The table below lists the band gap, volume per atom and density of 7 crystals that contain oxygen, calculated with SG4 in VASP. Mean atomic masses were not computed in this study but derived from the formulas.

```
crystal,structure,band gap (eV),mean atomic mass (u),volume per atom (Å³),density (g/cm³)
Si2SnO6,C222,3.4,30.10,16.287,3.07
Ba2ZrTiO6,Fm-3m,2.4,50.97,13.504,6.27
ZrTiO4,I-4m2,2.2,33.85,12.772,4.40
SnO2,Pbca,1.2,50.24,12.763,6.54
NbGaO2,R-3m,0.0,48.66,12.342,6.55
CoPtO2,R-3m,0.0,71.50,10.064,11.80
CoCuO2,R-3m,0.5,38.62,9.655,6.64
```

In this set, a larger band gap generally comes with a lower density, although the relation is not strict. The trend has exceptions. Ba2ZrTiO6 has a larger band gap than ZrTiO4 (2.4 eV against 2.2 eV), yet its density, 6.27 g/cm³, is higher than that of ZrTiO4, 4.40 g/cm³.